Consider the following 17 crystals of three elements. Their density, formation energy and mean nearest-neighbour distance were calculated using GPAW at the PBE level, and the results are given in the table. We should add that the mean atomic mass comes from the formula of each crystal rather than from the calculations.

| crystal | density (g/cm³) | mean atomic mass (u) | formation energy (eV/atom) | mean nearest-neighbour distance (Å) |
|---|---|---|---|---|
| HgRhPb4 (I422) | 11.99 | 188.7 | 0.03 | 3.0483 |
| SrAgBi (P6_3/mmc) | 7.23 | 134.8 | −0.62 | 3.1011 |
| Zr3Ta3Sb4 (Amm2) | 10.16 | 130.4 | −0.17 | 2.8754 |
| Ga2FeTe4 (P-42m) | 5.40 | 100.8 | −0.20 | 2.6220 |
| Ta3Nb3C4 (P3m1) | 11.16 | 87.0 | −0.63 | 2.1970 |
| Ge2SnSe3 (I4/mmm) | 5.67 | 83.5 | −0.27 | 2.7811 |
| Ag2BrCl (Fd-3m) | 5.86 | 82.8 | −0.41 | 2.8461 |
| AlSb2As3 (P3m1) | 4.28 | 82.5 | −0.02 | 2.6013 |
| SrSnP (P-6m2) | 4.61 | 79.1 | −0.50 | 2.9994 |
| BaBiO3 (C2/m) | 7.67 | 78.9 | −1.80 | 2.2870 |
| KAgBr3 (R3c) | 4.14 | 77.3 | −0.96 | 2.8594 |
| CaY2Ge2 (P4/mbm) | 4.84 | 72.6 | −0.75 | 2.8695 |
| Ni4SiGe3 (Pm) | 7.48 | 60.1 | −0.35 | 2.3368 |
| Na2HgO2 (I4/mmm) | 5.71 | 55.7 | −1.07 | 2.1436 |
| HgAs2O6 (P-31m) | 6.81 | 49.6 | −0.97 | 1.9321 |
| Si12Sn3C (P3m1) | 3.45 | 44.1 | 0.20 | 2.2717 |
| MgMnO2 (R-3m) | 4.40 | 27.8 | −1.90 | 2.1677 |

As a general tendency, where the mean nearest-neighbour distance is larger, the mean atomic mass is higher too. Compare CaY2Ge2 with Ta3Nb3C4: CaY2Ge2 has the larger mean nearest-neighbour distance, 2.8695 Å as against 2.1970 Å, and yet its mean atomic mass (72.6 u) is lower than that of Ta3Nb3C4 (87.0 u). Looking down the mean nearest-neighbour distance column, the values run from 1.9321 Å for HgAs2O6 up to 3.1011 Å for SrAgBi.